Comparing lattice parameters a across crystals with the rock-salt structure

For 8 crystals with the rock-salt structure, we worked out the lattice parameters a. The method was r2SCAN+D3(BJ), and the program was VASP 6.6.1. The table shows the values. The mean atomic mass follows from the formula alone. It is not a result of the calculations.

| crystal | mean atomic mass (u) | a (Å) |
|---|---|---|
| LiF | 12.97 | 3.9439 |
| ScCu | 54.25 | 5.3136 |
| NdN | 79.12 | 5.0929 |
| YSe | 83.94 | 5.7629 |
| PtB | 102.95 | 4.5016 |
| InPd | 110.62 | 5.4102 |
| NdTe | 135.92 | 6.3947 |
| GaTl | 137.05 | 5.8388 |

NdTe has the largest lattice parameter a in the table, at 6.3947 Å. LiF has the smallest lattice parameter a, at 3.9439 Å. There is a trend in the table. Crystals with a larger lattice parameter a tend to have a higher mean atomic mass. Compare ScCu with PtB. The lattice parameter a is larger for ScCu (5.3136 Å) than for PtB (4.5016 Å). But the mean atomic mass of ScCu (54.25 u) is lower than that of PtB (102.95 u).